Each row is one of 8 crystals of space group Imm2. The columns hold lattice parameter a, bulk modulus and maximum zone-centre phonon frequency without LO shift. The values come from Stillinger-Weber calculations run in LAMMPS 22 Jul 2025.

\begin{tabular}{lrrr}
\hline
crystal & a (Å) & bulk modulus (GPa) & max. phonon at Γ, no LO shift (cm⁻¹) \\
\hline
Zn4CdTe4S & 4.2641 & 58.02 & 415.9 \\
Cd2Hg3Te4Se & 4.5213 & 43.80 & 202.1 \\
CdHg4Te5 & 4.5709 & 42.37 & 192.0 \\
Cd4HgTe5 & 4.5788 & 42.56 & 201.7 \\
ZnCd4S5 & 4.0753 & 63.08 & 431.6 \\
Zn3Hg2SeS4 & 3.9641 & 74.40 & 447.5 \\
Cd4HgS5 & 4.1286 & 62.47 & 378.4 \\
Zn2HgSe3 & 4.0936 & 59.72 & 324.4 \\
\hline
\end{tabular}

The maximum zone-centre phonon frequencies without LO shift mostly follow the bulk moduli. A crystal with a higher bulk modulus usually has a higher maximum zone-centre phonon frequency without LO shift. Compare Cd4HgS5 with Zn4CdTe4S. The bulk modulus of Cd4HgS5, 62.47 GPa, is higher than the 58.02 GPa of Zn4CdTe4S. The maximum zone-centre phonon frequency without LO shift of Cd4HgS5, 378.4 cm⁻¹, is lower than the 415.9 cm⁻¹ of Zn4CdTe4S. This goes against the tendency. For the 4 crystals that contain sulfur, the maximum zone-centre phonon frequency without LO shift averages 418.4 cm⁻¹. For all others it averages 230.0 cm⁻¹. The maximum zone-centre phonon frequency without LO shift ranges from 192.0 cm⁻¹ for CdHg4Te5 to 447.5 cm⁻¹ for Zn3Hg2SeS4.